## Crystals that contain gallium: density and Poisson's ratio

The table below lists density and Poisson's ratio for 13 crystals that contain gallium. All values were calculated with PET-MAD-S 1.6 in UPET 0.3.1.

| crystal | density (g/cm³) | Poisson's ratio |
|---|---|---|
| AlGa2As2P (I-4m2) | 4.37 | 0.25 |
| Al2Ga2InAs5 (Cm) | 4.75 | 0.26 |
| AlGaSbP (Cm) | 4.23 | 0.26 |
| Al3GaInAs5 (R3m) | 4.44 | 0.26 |
| AlGa6InSb6As2 (Imm2) | 5.29 | 0.26 |
| Al4Ga2Sb5As (Cm) | 4.57 | 0.26 |
| AlGa2In3P6 (Cm) | 4.20 | 0.27 |
| Ga3In2As3N2 (C2) | 5.94 | 0.27 |
| AlGa2In3N6 (Cm) | 6.24 | 0.29 |
| GaCuTe2 (R3m) | 5.84 | 0.30 |
| LiGaAg2 (Heusler) | 7.75 | 0.33 |
| YGaN2 (P-4m2) | 5.32 | 0.36 |
| Ga2Ag9Sn (P-3m1) | 9.58 | 0.40 |

The density of Ga2Ag9Sn is the highest in the set (9.58 g/cm³). The density of AlGa2In3P6 is the lowest (4.20 g/cm³). The trend is positive. Crystals whose density is higher usually show a higher Poisson's ratio. An exception: Al2Ga2InAs5 has a higher density than AlGa2In3P6 (4.75 g/cm³, 4.20 g/cm³), but a lower Poisson's ratio (0.26, 0.27). The same kind of exception occurs for AlGa2In3N6 and YGaN2. AlGa2In3N6 has the higher density, 6.24 g/cm³ compared with 5.32 g/cm³. Its Poisson's ratio, however, is lower, 0.29 compared with 0.36. Grouped by whether they contain aluminium: mean density is 4.76 g/cm³ for the 8 that do and 6.89 g/cm³ for those that do not.